Calculated values, rev-vdW-DF2 in Quantum ESPRESSO 7.5: minimum direct gap, volume per atom and formation energy for 14 crystals that contain selenium, one row per crystal. The mean atomic mass is not a result of the calculations. It follows from the formula.

```
crystal      structure  minimum direct gap (eV)  volume per atom (Å³)  mean atomic mass (u)  formation energy (eV/atom)
BePb4Se4S         I4mm                      0.7                 26.78                118.58                     -0.4629
GeBi2Se4           R3m                      0.4                 27.25                115.21                     -0.3219
WSe2          P6_3/mmc                      1.5                 20.63                113.93                     -0.5536
GeBi2Sb2Se7      P-3m1                      0.2                 27.11                107.24                     -0.3102
Ge2Bi2Se5        P-3m1                      0.3                 26.08                106.45                     -0.3221
W2Se3S              Cm                      1.4                 20.07                106.11                     -0.6542
Ge2SbSe2I3        Cmcm                      0.9                 29.84                100.71                     -0.3838
ZrHf2Se5S           Cm                      0.7                 24.78                 97.24                     -1.4258
As2Te2Se          R-3m                      0.3                 26.66                 96.80                     -0.0647
Ga2TeSe           P3m1                      0.2                 27.77                 86.50                     -0.4155
Ge8Te4Se3S          Pm                      0.4                 25.78                 85.03                     -0.1563
MoSeS           P6_3mc                      1.6                 19.13                 68.99                     -0.8558
Ga2SeS           P-3m1                      1.0                 23.36                 62.62                     -0.6343
Al2SeS           P-6m2                      2.2                 23.56                 41.25                     -0.8653
```

I get the smallest volume per atom for MoSeS (19.13 Å³) and the largest volume per atom for Ge2SbSe2I3 (29.84 Å³). On the whole the volume per atom falls as the minimum direct gap rises, with some exceptions. Ge2SbSe2I3 and Ge2Bi2Se5 do not fit the trend: minimum direct gap 0.9 eV against 0.3 eV, yet volume per atom 29.84 Å³ against 26.08 Å³, so the volume per atom of Ge2SbSe2I3 is larger.